Computed effective electron mass, band gap and volume per atom for crystals of space group P-3m1 that contain phosphorus

The table lists the effective electron mass, band gap and volume per atom of 6 crystals of space group P-3m1 that contain phosphorus, calculated with r2SCAN in VASP.

```
crystal    electron mass (mₑ)  band gap (eV)  volume per atom (Å³)
BaHfP2O8                  0.7           5.14                14.890
SrCa2P2                   0.7           1.98                28.739
Mg3P2                     0.3           1.63                19.340
CaZn2P2                   0.3           1.12                19.030
NaLi2LaP2                 0.5           1.04                19.065
Ca2PF                     0.3           0.72                22.547
```

Of the crystals listed, BaHfP2O8 has the largest band gap (5.14 eV) and Ca2PF the smallest (0.72 eV). Crystals with a larger effective electron mass mostly have a larger band gap as well. The tendency fails for NaLi2LaP2 and Mg3P2. Although NaLi2LaP2 has the larger effective electron mass, 0.5 mₑ against 0.3 mₑ, its band gap of 1.04 eV is smaller than the 1.63 eV of Mg3P2.